Results for crystals of four elements: densities of states near the Fermi level

The table lists the densities of states near the Fermi level of 12 crystals of four elements, which we calculate with PBE in FLEUR MaX-R8.1. The crystal structures come from an earlier relaxation with PBEsol. Unlike the other columns, the mean atomic mass follows directly from the formula. These calculations leave open whether every crystal here can be made. Some of them exist only on paper.

| crystal | DOS within 0.2 eV of the Fermi level (states/eV per atom) | mean atomic mass (u) |
|---|---|---|
| NiPtIr2Si4 (Pm) | 0.17 | 93.8 |
| NiPd2PtSi4 (Pm) | 0.26 | 72.4 |
| CuAgPdSn (Pmm2) | 0.32 | 99.1 |
| HfTa2CN2 (P-3m1) | 0.35 | 96.7 |
| Hf4Sn2CN (P-3m1) | 0.35 | 122.2 |
| ZrHfTiN3 (Imm2) | 0.38 | 59.9 |
| Zr2HfWSi4 (Pm) | 0.48 | 82.1 |
| Zr2HfNbSi4 (Pmmm) | 0.49 | 70.8 |
| HfTiSiGe (Pmmm) | 0.52 | 81.8 |
| TiCoNi2Ge4 (Pm) | 0.57 | 64.3 |
| MnFeCoGe (F-43m) | 0.60 | 60.6 |
| AlFeCoNi (P4mm) | 0.85 | 50.1 |

The density of states near the Fermi level is highest for AlFeCoNi, at 0.85 states/eV per atom, and lowest for NiPtIr2Si4, at 0.17 states/eV per atom. In most cases, a higher mean atomic mass goes with a lower density of states near the Fermi level.

The tendency does not hold for Hf4Sn2CN and NiPtIr2Si4. Although Hf4Sn2CN has the higher mean atomic mass of the two, 122.2 u against 93.8 u, its density of states near the Fermi level of 0.35 states/eV per atom is higher than the 0.17 states/eV per atom of NiPtIr2Si4. Averaged over the 3 crystals that contain cobalt, the density of states near the Fermi level is 0.67 states/eV per atom, against 0.37 states/eV per atom for the remaining crystals.